## Table of electron affinity, band gap and ionisation energy for films that contain nitrogen

Here is a table of 12 films that contain nitrogen with their electron affinity, band gap and ionisation energy, all calculated with HSE06@PBE in GPAW. For the structures themselves, a relaxation with r2SCAN was done first, and these calculations start from it.

| crystal | crystal structure | film | electron affinity (eV) | band gap (eV) | ionisation energy (eV) |
|---|---|---|---|---|---|
| NaCNO(11-20) | R3m | 6.9 Å | 1.342 | 5.9 | 7.253 |
| BaCSNCl(010) | P2_1/m | 7.0 Å | 1.200 | 4.9 | 6.129 |
| AlN(001) | rock salt | 8.1 Å | 1.215 | 4.4 | 5.646 |
| Na3PN2O6(010) | Imm2 | 5.2 Å | 2.010 | 4.4 | 6.384 |
| Hf2N2O(101) | I4/mmm | 3.7 Å | 1.951 | 4.0 | 5.955 |
| BN(110) | zinc blende | 11.5 Å | 3.609 | 4.0 | 7.568 |
| AlB2N3(010) | Cc | 12.1 Å | 2.356 | 3.8 | 6.162 |
| AlGa2N3(100) | Cmc2_1 | 14.2 Å | 3.185 | 3.6 | 6.814 |
| GaAlN2(010) | Cm | 6.3 Å | 3.152 | 3.6 | 6.721 |
| NaTaN2(11-20) | R-3m | 7.8 Å | 2.309 | 2.1 | 4.401 |
| AlB3P2N2(010) | Cm | 6.1 Å | 3.505 | 1.8 | 5.320 |
| Ge2SnN4(010) | P2_1/m | 4.8 Å | 5.745 | 0.9 | 6.668 |

The band gap is largest for NaCNO(11-20), with 5.9 eV, and smallest for Ge2SnN4(010), with 0.9 eV. In most cases, a crystal whose band gap is larger has an electron affinity that is smaller. BN(110) goes against this. Its band gap is larger than that of NaTaN2(11-20) (4.0 eV against 2.1 eV), yet its electron affinity is larger (3.609 eV against 2.309 eV).